**Minimum direct gap and effective electron mass of crystals of space group R-3m**

For 13 crystals of space group R-3m, the minimum direct gap and effective electron mass were calculated with PBEsol using VASP, and the results are collected in the table below. Of the quantities tabulated, only the mean atomic mass is obtained from the formula rather than calculated.

| crystal | mean atomic mass (u) | minimum direct gap (eV) | electron mass (mₑ) |
|---|---|---|---|
| Li5Cl2F3 | 16 | 4.588 | 0.721 |
| Li4MgP2 | 16 | 0.777 | 0.173 |
| Y2Al3N5 | 33 | 1.474 | 0.342 |
| LiSbS2 | 48 | 0.887 | 0.265 |
| Mg2PI | 52 | 1.419 | 0.264 |
| ScIn3Cd2O8 | 53 | 1.498 | 0.214 |
| Li3AgBr4 | 56 | 2.886 | 0.349 |
| Ba2Al2HgO6 | 57 | 0.940 | 0.249 |
| RbIF2 | 63 | 2.686 | 1.353 |
| AlAuO2 | 64 | 1.821 | 0.560 |
| KNa4AuSb2 | 71 | 0.947 | 0.511 |
| KYSe2 | 71 | 2.598 | 0.508 |
| RbBiTe2 | 137 | 1.225 | 0.136 |

In terms of minimum direct gap, Li5Cl2F3 (4.588 eV) and Li4MgP2 (0.777 eV) mark the two ends of the range. On balance, a larger effective electron mass goes with a larger minimum direct gap in this set. One departure from the trend involves KNa4AuSb2 and ScIn3Cd2O8. The effective electron mass is 0.511 mₑ for KNa4AuSb2 and 0.214 mₑ for ScIn3Cd2O8, whereas the minimum direct gap is 0.947 eV and 1.498 eV respectively, so the minimum direct gap of KNa4AuSb2 is smaller despite its larger effective electron mass. Although the effective electron mass of KNa4AuSb2 (0.511 mₑ) is close to that of KYSe2 (0.508 mₑ), their minimum direct gaps differ markedly: 0.947 eV against 2.598 eV.